### Comparing densities of states near the Fermi level among crystals that contain oxygen

For 9 crystals that contain oxygen, we collect here the densities of states near the Fermi level as calculated with LDA using CP2K. We used crystal structures relaxed earlier with r2SCAN. Unlike the other columns, the mean atomic mass comes from the formula alone rather than from the calculations.

| crystal | structure | mean atomic mass (u) | DOS within 0.2 eV of the Fermi level (states/eV per atom) |
|---|---|---|---|
| La2BiO2 | I4/mmm | 103.76 | 0.2 |
| Sc6In2O | Fm-3m | 57.26 | 1.1 |
| ZnCdO2 | R-3m | 52.45 | 0.2 |
| RbHgCO3F | P-6m2 | 52.15 | 0.3 |
| In2CuSnO6 | P-6m2 | 50.79 | 0.5 |
| RbV2BiO6 | I-42m | 49.23 | 0.4 |
| KHgCO3F | P-6m2 | 45.53 | 0.0 |
| ZnCu2O3 | P-3m1 | 40.08 | 0.7 |
| VO2 | P4_2/mnm | 27.65 | 0.5 |

The highest density of states near the Fermi level in the table belongs to Sc6In2O (1.1 states/eV per atom), and the lowest to KHgCO3F (0.0 states/eV per atom). Knowing the density of states near the Fermi level of a crystal here tells us little about its mean atomic mass.